The table lists the minimum direct gap and ionisation energy of 8 sheets that contain indium, all calculated with r2SCAN+rVV10 in VASP. The atoms sit where a prior PBE+D3(BJ) relaxation put them.

```
crystal,form,minimum direct gap (eV),ionisation energy (eV)
InClO,2 layers,3.31,8.01
InBrO,single layer,3.01,7.56
InS,single layer,2.44,6.71
Ga2InSe2S,single layer,2.46,6.19
InAgI4,2 layers,0.98,5.81
GaInTe2,single layer,1.85,5.65
In2TeSe,2 layers,1.19,5.44
InTe,"turned 180°, Te over a hollow",1.36,5.20
```

Looking at minimum direct gap, the range runs from 0.98 eV for InAgI4 up to 3.31 eV for InClO. Crystals with a higher ionisation energy tend to have a larger minimum direct gap as well, though not in every case. The trend fails for InAgI4 and InTe. InAgI4 leads in ionisation energy, 5.81 eV to 5.20 eV, and yet its minimum direct gap of 0.98 eV is smaller than the 1.36 eV of InTe. The 3 crystals that contain tellurium have a mean minimum direct gap of 1.47 eV. For the others it is 2.44 eV.